### Density, formation energy, longitudinal speed of sound and volume per atom of crystals of three elements

The table lists density, formation energy, longitudinal speed of sound and volume per atom for 9 crystals of three elements. All values were calculated with MACE-MPA-0 in MACE 0.3.16.

| crystal | density (g/cm³) | formation energy (eV/atom) | longitudinal speed of sound (km/s) | volume per atom (Å³) |
|---|---|---|---|---|
| Ni3Cu2Sn2 (C2/m) | 7.90 | 0.0827 | 3.7 | 16.2 |
| HfVP2 (Imm2) | 7.76 | -0.9181 | 5.9 | 15.6 |
| La3Pd3As4 (I-43d) | 7.52 | -1.0508 | 3.5 | 22.9 |
| Pb3SeS2 (P-3m1) | 7.49 | -0.5523 | 3.2 | 28.3 |
| Zr5NbN6 (P-3m1) | 7.29 | -1.6189 | 7.5 | 12.0 |
| Ba3EuO4 (Pm-3m) | 6.28 | -2.6149 | 4.4 | 20.8 |
| ZrVB4 (Immm) | 5.60 | -0.7679 | 9.6 | 9.2 |
| LiInS2 (R-3m) | 4.06 | -0.8880 | 4.9 | 19.0 |
| Si3SnO8 (P1) | 2.38 | -2.5581 | 4.7 | 19.2 |

The highest longitudinal speed of sound is found for ZrVB4 (9.6 km/s), the lowest for Pb3SeS2 (3.2 km/s). A tendency is seen: as the longitudinal speed of sound rises, the volume per atom mostly falls. The trend is not followed by Si3SnO8 and Ni3Cu2Sn2. The longitudinal speed of sound of Si3SnO8 is higher (4.7 km/s, against 3.7 km/s for Ni3Cu2Sn2), while the volume per atom of Si3SnO8, at 19.2 Å³, is larger than the 16.2 Å³ of Ni3Cu2Sn2.